The minimum direct gap and surface energy of films that contain oxygen

Each row of the table is one of 10 films that contain oxygen. The minimum direct gap and surface energy are given for each. The calculations used PBE and were run in VASP 6.6.1.

\begin{tabular}{lrrrr}
\hline
crystal & crystal structure & film & minimum direct gap (eV) & surface energy (J/m²) \\
\hline
Li2O(111) & antifluorite & 21.4 Å & 3.0 & 0.5 \\
SiO2(100) & rutile & 19.0 Å & 4.4 & 1.0 \\
ZnO(10-10) & wurtzite & 5.7 Å & 1.3 & 0.8 \\
Li6TeO6(10-11) & R-3 & 5.0 Å & 2.7 & 0.5 \\
MgAlGaO4(11-20) & R3m & 6.3 Å & 2.5 & 0.7 \\
HfSiO4(110) & I4\_1/amd & 7.0 Å & 4.2 & 1.2 \\
AlInO3(001) & C2/m & 17.6 Å & 1.0 & 1.4 \\
NbCuO3(100) & C2/m & 7.6 Å & 1.5 & 0.3 \\
HfAl2PbO6(11-20) & P-3m1 & 7.0 Å & 1.8 & 0.4 \\
LaVO4(100) & I4\_1/amd & 11.3 Å & 3.1 & 0.4 \\
\hline
\end{tabular}

In this set, AlInO3(001) has the highest surface energy: 1.4 J/m². NbCuO3(100) lies at the other end, with 0.3 J/m². In this table, knowing the surface energy of a crystal tells you little about its minimum direct gap. The two are not clearly linked.